# Calculated electron affinity, ionisation energy and minimum direct gap for films that contain indium

We use GPAW to calculate, with HSE06@PBE, the electron affinity, ionisation energy and minimum direct gap of 17 films that contain indium. The table collects the results. All structures here are relaxed beforehand with PBE.

```
crystal          crystal structure                     film  electron affinity (eV)  ionisation energy (eV)  minimum direct gap (eV)
Al5In2N7(0001)                   –  15 Å, In at the surface                   2.283                     3.3                      1.2
AlGaInN3(11-20)               P3m1                    9.9 Å                   4.190                     6.2                      2.0
Al5InN6(10-10)                P31m                    4.8 Å                   3.623                     6.5                      2.8
Al2InAs3(11-20)               P3m1                    4.2 Å                   3.362                     5.9                      2.6
Ga4InP5(100)                  Imm2                    4.0 Å                   3.440                     6.0                      2.6
AlIn5N6(10-10)                P31m                   15.8 Å                   4.782                     6.0                      1.2
InGaZnO4(11-20)                R3m                    6.7 Å                   4.613                     7.7                      3.2
Al2InP3(100)                Cmc2_1                   17.9 Å                   3.663                     6.1                      2.8
AlGa2InP4(010)                  Cm                    7.9 Å                   3.535                     6.0                      2.6
AlGaIn2As4(010)                 Cm                   10.5 Å                   3.953                     5.4                      1.4
AlGaInAs3(010)                Imm2                    8.3 Å                   3.671                     5.4                      1.7
In2BiSb(110)                     –   9 Å, Bi at the surface                   3.442                     4.4                      1.0
In2AsP(110)                      –   8 Å, As at the surface                   3.661                     5.3                      1.6
GaInTeSe(100)                   C2                    8.4 Å                   3.868                     5.2                      1.6
In3SbAs2(110)                    –  13 Å, Sb at the surface                   4.140                     4.8                      0.7
In2Si2O7(110)                 C2/m                   10.5 Å                   4.795                     8.7                      4.0
In5AsP4(100)                  Imm2                    4.2 Å                   3.375                     5.7                      2.4
```

In2Si2O7(110) has the largest minimum direct gap in the table, 4.0 eV, and In3SbAs2(110) has the smallest minimum direct gap, 0.7 eV. The ionisation energy and the minimum direct gap mostly go up together in this table. Compare AlIn5N6(10-10) and AlGaInAs3(010). The ionisation energy of AlIn5N6(10-10) is higher, 6.0 eV against 5.4 eV, but its minimum direct gap is smaller: 1.2 eV against 1.7 eV. Another exception appears when we compare AlGaInN3(11-20) with Al2InAs3(11-20). Although AlGaInN3(11-20) shows the higher ionisation energy (6.2 eV against 5.9 eV for Al2InAs3(11-20)), its minimum direct gap is smaller, with 2.0 eV against 2.6 eV. The ionisation energy hardly separates AlIn5N6(10-10) (6.0 eV) from Al2InP3(100) (6.1 eV), but the minimum direct gap does, with 1.2 eV against 2.8 eV.